**Notes on minimum optical phonon frequency, Young's modulus, bulk modulus and mean nearest-neighbour distance of crystals that contain iridium**

I ran PET-MAD-S 1.6 calculations in UPET 0.3.1 for 13 crystals that contain iridium and collected their minimum optical phonon frequency, Young's modulus, bulk modulus and mean nearest-neighbour distance in the table below.

| crystal | structure | min. optical phonon at Γ (cm⁻¹) | Young's modulus (GPa) | bulk modulus (GPa) | mean nearest-neighbour distance (Å) |
|---|---|---|---|---|---|
| In4AuIr | R-3m | 43.3 | 59.4 | 86 | 2.75 |
| CaHfZnIr | F-43m | 75.1 | 72.4 | 105 | 2.90 |
| Ga3Au2Ir2Sn3 | Pm | 40.7 | 78.3 | 97 | 2.57 |
| TaIrSi2 | Pmn2_1 | 68.1 | 118.0 | 213 | 2.53 |
| IrTeSe | Pmn2_1 | 85.5 | 120.9 | 107 | 2.58 |
| TiAlIrW | F-43m | 130.8 | 145.2 | 209 | 2.68 |
| NaYCu5Ir5 | Cmm2 | 63.7 | 156.0 | 156 | 2.54 |
| LaIr3Pb2 | P6/mmm | -64.0 | 168.1 | 144 | 2.83 |
| PtIrGe2 | Pmc2_1 | 49.5 | 168.8 | 143 | 2.47 |
| CuIr | WC type | 111.5 | 244.5 | 222 | 2.63 |
| IrWO4 | Cmmm | 103.3 | 249.7 | 257 | 1.97 |
| CuIr2W | P4/mmm | 100.8 | 301.3 | 242 | 2.66 |
| PtIrW2 | Pmm2 | 80.2 | 374.0 | 275 | 2.74 |

- Of all entries, PtIrW2 comes out with the highest Young's modulus (374.0 GPa). The lowest Young's modulus is that of In4AuIr, at 59.4 GPa.
- Sorting by Young's modulus roughly sorts by bulk modulus too, since higher Young's moduli tend to come with higher bulk moduli.
- PtIrGe2 and TaIrSi2 go against this. PtIrGe2 has the higher Young's modulus of the two, 168.8 GPa compared with 118.0 GPa, but its bulk modulus, 143 GPa, is lower than the 213 GPa of TaIrSi2.

I list imaginary phonon frequencies as negative numbers here. Wherever one appears, the structure is not stable as it stands. These calculations do not tell me whether all of these crystals can be made. Some of them exist only on paper.